The table below lists band gap and formation energy for 10 crystals of space group P6_3mc that contain sulfur, calculated with r2SCAN in GPAW. Note on the mass column: it is determined by the formula and involves no calculation.

```
crystal    band gap (eV)  formation energy (eV/atom)  mean atomic mass (u)
CuGeSN               0.0                       0.707                 45.56
CuSiSN               0.0                       0.495                 34.42
CuCSN                2.2                       0.109                 30.41
PbS                  0.7                      -0.628                119.63
CdPbSeS              1.4                      -0.636                107.66
ZnPbSeS              0.9                      -0.678                 95.90
ZnS                  2.8                      -1.008                 48.72
Na6ZnSe3S            2.5                      -1.218                 42.94
Na6ZnS4              2.7                      -1.262                 30.14
MgS                  4.1                      -1.672                 28.18
```

Crystals with a higher formation energy tend to have a smaller band gap, though not without exceptions. CuCSN and ZnPbSeS do not fit the tendency. The formation energy of CuCSN is higher (0.109 eV/atom against -0.678 eV/atom), while its band gap is larger (2.2 eV against 0.9 eV). Mean band gap: 0.7 eV for the 3 crystals that contain copper, 2.2 eV for the remaining ones. These results don't establish that all the crystals can be made. A few exist only on paper.